Calculations with PBE+D3(BJ) in VASP 6.6.1 gave the bulk modulus, effective electron mass, lattice parameter a and elastic constant C11 of the 12 crystals of space group P3m1 that contain selenium shown below.

| crystal | bulk modulus (GPa) | electron mass (mₑ) | a (Å) | C11 (GPa) |
|---|---|---|---|---|
| W2Mo2SeS7 | 63 | 0.560 | 3.17 | 236.6 |
| HfSn3Se6S2 | 35 | 0.485 | 3.77 | 113.5 |
| Sn2Se3S | 35 | 0.285 | 3.80 | 108.0 |
| Ga2SeS | 33 | 0.171 | 3.68 | 102.2 |
| AlGaSeS | 33 | 0.541 | 3.66 | 101.6 |
| Al2SeS | 33 | 0.525 | 3.64 | 102.2 |
| Ga4TeSeS2 | 32 | 0.128 | 3.77 | 92.6 |
| Ga4TeSe3 | 30 | 0.082 | 3.86 | 87.2 |
| In4SeS3 | 29 | 0.122 | 3.92 | 70.8 |
| GaIn3Se2S2 | 29 | 0.106 | 3.88 | 74.3 |
| In2SeS | 28 | 0.100 | 3.96 | 68.5 |
| GaIn3Se4 | 27 | 0.072 | 3.96 | 67.4 |

The lattice parameter a and the effective electron mass broadly move in opposite directions across the table. Compare In4SeS3 and Ga4TeSe3. The lattice parameter a is larger for In4SeS3 (3.92 Å) than for Ga4TeSe3 (3.86 Å), while the effective electron mass is larger for In4SeS3 (0.122 mₑ) than for Ga4TeSe3 (0.082 mₑ). In the series Al2SeS 0.525 mₑ, Ga2SeS 0.171 mₑ, In2SeS 0.100 mₑ, only one element changes, moving down its group, and the effective electron mass decreases each time. Averaged over the 4 crystals that contain indium, the effective electron mass is 0.100 mₑ. The remaining crystals average 0.347 mₑ.